## The minimum direct gap, ionisation energy and electron affinity of films that contain tin

The table lists the minimum direct gap, ionisation energy and electron affinity of 14 films that contain tin, calculated with PBE in GPAW. All structures used here had previously been relaxed with PBEsol.

```
crystal            crystal structure              film  minimum direct gap (eV)  ionisation energy (eV)  electron affinity (eV)
BaSnS2(010)                   P2_1/c            18.0 Å                     1.81                   3.674                   1.952
Si5Sn(010)                      Imm2  17.8 Å, H-capped                     0.51                   4.287                   3.779
PbSnS2(10-10)                   R-3m             8.3 Å                     0.55                   4.386                   3.926
Ge3Sn2Te3Se2(010)                 Cm             8.3 Å                     0.76                   4.396                   3.777
SiGeSn(100)                     Imm2   8.2 Å, H-capped                     0.95                   4.490                   3.536
SnC(110)                 zinc blende   7.1 Å, H-capped                     2.30                   4.511                   2.261
GeSnSeS(110)                  Pmc2_1            14.6 Å                     1.00                   4.695                   3.907
Ge2Sn(11-20)                    P3m1   4.2 Å, H-capped                     2.05                   4.786                   3.070
Si3SnC4(11-20)                  P3m1             6.4 Å                     0.91                   5.061                   4.228
SiSn(10-11)                     R-3m   3.6 Å, H-capped                     1.66                   5.141                   3.505
SnF2(001)                   P4_12_12             8.2 Å                     4.33                   5.511                   1.719
PtSnS4(110)                     Imma             7.6 Å                     0.53                   5.735                   5.218
TiSnS4(110)                     Imma            12.5 Å                     0.54                   5.962                   5.494
SnS2(110)                      I-42d             8.1 Å                     1.64                   6.502                   4.876
```

A larger minimum direct gap mostly goes with a smaller electron affinity. A counterexample is SnS2(110), whose minimum direct gap of 1.64 eV is larger than the 0.51 eV of Si5Sn(010), while its electron affinity, 4.876 eV, is larger than the 3.779 eV found for Si5Sn(010).